We ran PBEsol calculations in VASP on 8 films with (10-10) faces, and what you see in the table are the resulting mean nearest-neighbour distance, density of states near the Fermi level and work function.

```
crystal         crystal structure                    film  mean nearest-neighbour distance (Å)  DOS within 0.2 eV of the Fermi level (states/eV per atom)  work function (eV)
CrSb(10-10)             NiAs type                   6.8 Å                                2.675                                                       0.58                 4.8
Ni2P(10-10)                 P-62m                  20.1 Å                                2.218                                                       0.59                 5.0
CoRh(10-10)                  R-3m                   4.5 Å                                2.421                                                       1.56                 4.9
BaMg2(10-10)             P6_3/mmc                   5.7 Å                                3.264                                                       1.09                 2.5
Sc2Al(10-10)             P6_3/mmc                  12.6 Å                                2.852                                                       1.05                 3.7
CuAu2Sn(10-10)                  –  8 Å, Cu at the surface                                2.593                                                       0.29                 4.9
CdAuSn2(10-10)              P-3m1                  11.7 Å                                2.786                                                       0.39                 4.2
TaW6(10-10)                   R-3                   3.4 Å                                2.519                                                       1.19                 4.7
```

Now compare mean nearest-neighbour distance with work function: crystals with a larger mean nearest-neighbour distance mostly have a smaller work function. Against the trend, CrSb(10-10) has a larger mean nearest-neighbour distance than TaW6(10-10), 2.675 Å against 2.519 Å, and a work function that is larger, 4.8 eV against 4.7 eV. For work function, the two ends are Ni2P(10-10) at 5.0 eV and BaMg2(10-10) at 2.5 eV.